Here you will find 9 point defects in crystals that contain niobium, each with its distance to the site's neighbours, maximum gap near the Fermi level and change in volume per atom as calculated in Quantum ESPRESSO 7.5 at the PBE level.

```
crystal,crystal structure,defect,mean distance to neighbours (Å),max. gap near the Fermi level (eV),change in volume (%)
KNbO3,R3m,8.33% Cl,2.575,1.71,8.2
Nb2O5,C2/c,"P-doped, cell of 28 atoms",1.665,1.03,4.0
NaNbO3,R3c,16.7% N,2.029,0.99,1.9
NbPO5,P4/nmm,"Ge-doped, cell of 28 atoms",1.744,3.47,1.9
TaNbO5,Pmc2_1,10% N,2.006,1.22,1.4
Li2NbBiO6,R-3,"W-doped, cell of 40 atoms",1.933,0.94,0.7
KNbSO2,P4mm,"Ba-doped, cell of 30 atoms",2.946,1.81,-0.2
Ba3SrNb2O9,P-3m1,"Mo-doped, cell of 30 atoms",1.887,2.12,-0.9
NbAlO4,Cmmm,"Mo-doped, +2% biaxial strain in the (001) plane, cell of 24 atoms",1.985,0.48,-1.0
```

Knowing the change in volume per atom of a crystal in this table tells you little about its maximum gap near the Fermi level. The largest maximum gap near the Fermi level belongs to Ge-doped NbPO5, and the smallest to Mo-doped NbAlO4.